**Results for point defects in crystals that contain silicon: change in volume per atom and distance to the site's neighbours**

Below are the change in volume per atom and distance to the site's neighbours of 17 point defects in crystals that contain silicon. They were calculated with CP2K, using LDA.

| crystal | crystal structure | defect | change in volume (%) | mean distance to neighbours (Å) |
|---|---|---|---|---|
| Si3Ge3Sn4 | Imm2 | 12.5% As | -1.2 | 2.50 |
| Si2Ge3Sn | P3m1 | In-doped, cell of 48 atoms | -0.2 | 2.54 |
| SiGe5 | P3m1 | 2.5% Ga | 0.0 | 2.39 |
| Si3Ge | P3m1 | 25% As | 0.0 | 2.41 |
| SiGe4 | C2/m | 16.7% Ga | 0.4 | 2.39 |
| Si2Sn | P3m1 | 4.17% Al | 0.5 | 2.52 |
| Si2Ge5Sn | P3m1 | As-doped, cell of 32 atoms | 0.6 | 2.49 |
| Si7Ge3 | Imm2 | 7.14% Ga | 0.7 | 2.37 |
| Si5Ge3 | Pm | Sb-doped, cell of 32 atoms | 1.3 | 2.57 |
| Ti3NiSi4 | Pm | 25% Ge | 1.5 | 2.59 |
| Si | I4_1/amd | 2.08% In | 1.8 | 2.75 |
| VCoSi | half-Heusler | 25% Ti | 2.0 | 2.37 |
| MgSiO3 | Imm2 | 25% Al | 2.4 | 1.87 |
| SiGe3 | P-6m2 | 12.5% Sb | 2.5 | 2.60 |
| SiC | zinc blende | In-doped, cell of 32 atoms | 3.1 | 2.12 |
| TiVSiGe | Pmm2 | 25% In | 4.0 | 2.79 |
| Si3C | P3m1 | 25% P | 9.2 | 2.34 |

Comparing change in volume per atom with distance to the site's neighbours for these crystals gave no clear tendency in either direction. The calculated distance to the site's neighbours was largest for TiVSiGe with 25% In (2.79 Å) and smallest for MgSiO3 with 25% Al (1.87 Å).